## Crystals that contain lead: elastic constant C13, elastic constant C11 and elastic constant C44

Listed below are the elastic constant C13, elastic constant C11 and elastic constant C44 of 8 crystals that contain lead. All values were obtained from calculations with PET-OMAD-S in UPET.

| crystal | structure | C13 (GPa) | C11 (GPa) | C44 (GPa) |
|---|---|---|---|---|
| WPbSe4 | I4_1/a | 30 | 57 | 9.10 |
| Si4Ge5Pb | I-4m2 | 51 | 118 | 18.21 |
| PtPbTeSe | R3m | 56 | 97 | 17.92 |
| Ti4HgPbC2 | P-6m2 | 66 | 257 | 58.89 |
| Ge2SnPb | P-4m2 | 36 | 72 | 22.16 |
| HgPbTeS | R3m | 40 | 71 | 9.06 |
| Si2Sn3Pb3 | P3m1 | 27 | 61 | 12.78 |
| Ge4SnPb | P3m1 | 29 | 80 | 19.80 |

In this set, the elastic constant C11 is highest for Ti4HgPbC2 and lowest for WPbSe4, with values of 257 GPa and 57 GPa. A higher elastic constant C11 tends to go with a higher elastic constant C13 in this table. Ge4SnPb and HgPbTeS run against this tendency. Although Ge4SnPb has the higher elastic constant C11 (80 GPa, compared with 71 GPa for HgPbTeS), its elastic constant C13 of 29 GPa is lower than the 40 GPa of HgPbTeS.